### Maximum atomic spin moment and density of states near the Fermi level of crystals of space group P4/mmm, calculated values

Here are the maximum atomic spin moment and density of states near the Fermi level of 9 crystals of space group P4/mmm. None of these values is taken from experiment: each comes from my own TPSS calculation in VASP. I did not relax the structures again, as this had been done beforehand with PBEsol.

| crystal | max. spin moment of an atom (μB) | DOS within 0.2 eV of the Fermi level (states/eV per atom) |
|---|---|---|
| Fe6NiPt | 2.7 | 0.903 |
| La2TiCoO6 | 0.8 | 0.113 |
| BaTi3O6 | 1.5 | 0.316 |
| MgCu3O4 | 0.6 | 0.534 |
| Ba2TiRuO6 | 0.7 | 0.324 |
| Sr2TiCoO6 | 0.9 | 0.438 |
| La2AlRuO6 | 0.0 | 0.365 |
| SrTi3O6 | 1.6 | 0.299 |
| VPb2BiO6 | 0.9 | 0.072 |

Among these crystals, the density of states near the Fermi level of Fe6NiPt is highest, at 0.903 states/eV per atom, while that of VPb2BiO6 is lowest, at 0.072 states/eV per atom. Sorting the crystals by density of states near the Fermi level does not bring their maximum atomic spin moment into any recognisable order.